Crystals of three elements: calculated shear modulus and mean nearest-neighbour distance

Calculated values only: shear modulus and mean nearest-neighbour distance of 13 crystals of three elements, obtained with SIESTA at the PW91 level.

```
crystal         structure  shear modulus (GPa)  mean nearest-neighbour distance (Å)
NaLiS        half-Heusler                   14                                2.701
KBiTe2               R-3m                   15                                3.284
TlBiTe2              R-3m                   17                                3.256
Ca3GeP              Pm-3m                   22                                2.912
Cd2SeS             P4/mmm                   34                                2.817
Ge2PbC              P-6m2                   37                                2.225
Ge2SnC              P-6m2                   50                                2.203
MgZn2N2             P-3m1                   58                                2.111
MgGeN2               P3m1                   65                                1.910
SnPbO3   cubic perovskite                   77                                2.249
Al2NiRh            P4/mmm                   80                                2.540
TiIrO4               Cmmm                   96                                1.987
CaTiO3   cubic perovskite                  111                                2.100
```

At 3.284 Å, the mean nearest-neighbour distance of KBiTe2 is the largest in the set, while MgGeN2 sits at the bottom with 1.910 Å. Crystals with a larger mean nearest-neighbour distance mostly have a lower shear modulus, though not in every case. Compare Al2NiRh with Ge2SnC. The mean nearest-neighbour distance of Al2NiRh is 2.540 Å, that of Ge2SnC 2.203 Å, and yet the shear modulus of Al2NiRh (80 GPa) is higher than that of Ge2SnC (50 GPa).